The formation energy, density and mean nearest-neighbour distance reported here for 14 crystals that contain boron are calculated values. They were obtained with VASP, using PBE. The mean atomic mass is given for reference and is derived from the chemical formula alone.

| crystal | structure | formation energy (eV/atom) | mean atomic mass (u) | density (g/cm³) | mean nearest-neighbour distance (Å) |
|---|---|---|---|---|---|
| Au2BC2 | I4/mmm | 1.1232 | 85.75 | 9.782 | 1.77 |
| Ga3In3B2N8 | P3m1 | 0.0036 | 42.96 | 6.000 | 1.85 |
| Sc3B2N5 | C2/m | −0.6902 | 22.65 | 3.634 | 1.87 |
| NiB | Cmcm | −0.2432 | 34.75 | 7.130 | 1.95 |
| TaMoB4 | P-6m2 | −0.5430 | 53.36 | 9.311 | 1.95 |
| Al3GeB5 | Amm2 | 0.2624 | 23.07 | 3.641 | 1.98 |
| AlB6P7 | R3m | −0.3220 | 22.05 | 2.862 | 1.99 |
| ScTaB4 | Pmmm | −0.8855 | 44.86 | 7.888 | 2.01 |
| Al2B3P5 | C2 | −0.3271 | 24.13 | 2.679 | 2.07 |
| Al3B5As8 | Pm | 0.1193 | 45.90 | 4.397 | 2.08 |
| FeCoB | Pbcm | −0.2825 | 41.86 | 7.847 | 2.13 |
| HfNbB2 | R-3m | −0.5376 | 73.25 | 9.244 | 2.34 |
| ScAl2BAs4 | P3m1 | −0.2432 | 51.18 | 3.810 | 2.35 |
| YAl2BSb4 | P3m1 | 0.0816 | 80.09 | 4.491 | 2.59 |

- The mean atomic masses and densities in the table are broadly correlated: crystals with a higher mean atomic mass mostly show a higher density.
- Counter to this tendency, the density of ScAl2BAs4 (3.810 g/cm³) is lower than that of NiB (7.130 g/cm³), even though the mean atomic mass of ScAl2BAs4 is higher (51.18 u vs 34.75 u).
- The greater mean atomic mass of ScAl2BAs4 is outweighed by the larger volume per atom, 22.3 Å³ compared with 8.1 Å³ for NiB, so that ScAl2BAs4 is the less dense of the two.
- When the crystals are divided according to whether they contain aluminium, the mean density is 3.647 g/cm³ for the 6 that do and 7.604 g/cm³ for those that do not.